Minimum direct gaps of crystals that contain germanium

For 7 crystals that contain germanium, the minimum direct gaps were calculated with TASK, using GPAW, and the results are collected in the following table. The structures used here are those obtained from a previous relaxation with r2SCAN. Of the quantities listed, only the mean atomic mass is independent of the calculations, since it is fixed by the formula.

| crystal | minimum direct gap (eV) | mean atomic mass (u) |
|---|---|---|
| Ba2SiGeN4 (I-4) | 3.66 | 54 |
| GeBi2Te2Se2 (Imm2) | 0.42 | 129 |
| GeO2 (Pbcn) | 3.51 | 35 |
| Fe2Ge3 (P-4c2) | 0.37 | 66 |
| Cu2HgGeS4 (I-42m) | 0.71 | 66 |
| SiGe2 (P3m1) | 1.42 | 58 |
| Si3Ge5 (P3m1) | 1.10 | 56 |

The mean atomic mass and the minimum direct gap move in opposite directions in most cases, though not in every pair of crystals. One departure concerns Ba2SiGeN4 and GeO2. With a mean atomic mass of 54 u, Ba2SiGeN4 exceeds GeO2 (35 u), while its minimum direct gap, at 3.66 eV, is larger than that of GeO2, at 3.51 eV. The minimum direct gap ranges from 0.37 eV for Fe2Ge3 to 3.66 eV for Ba2SiGeN4.

A calculation of this type says nothing about whether a given crystal can be made, and some of those listed here exist only on paper.